## Surface energy and work function calculated for films with (10-10) faces that contain carbon

Calculated values of the surface energy and work function for 8 films with (10-10) faces that contain carbon are summarized below. The calculations used LDA as implemented in GPAW.

```
crystal         crystal structure    film  surface energy (J/m²)  work function (eV)
TaVC2(10-10)                 R-3m   4.4 Å                  4.139                4.36
TaGeC2(10-10)              P6_3mc  14.1 Å                  1.905                5.00
Hf2CN(10-10)                P-3m1   8.2 Å                  2.965                3.63
RbC8(10-10)                P6/mmm   8.5 Å                  3.122                3.29
Ta2NbC3(10-10)              P-3m1  10.8 Å                  3.904                4.45
TiWC2(10-10)                 R-3m   5.2 Å                  3.770                4.63
NbSiC2(10-10)              P6_3mc   5.5 Å                  1.901                4.22
YTaC2(10-10)                 R-3m   5.6 Å                  3.396                4.08
```

The values of the surface energy span a range between NbSiC2(10-10), at 1.901 J/m², and TaVC2(10-10), at 4.139 J/m². The data give no clear sign that the work function depends on the surface energy.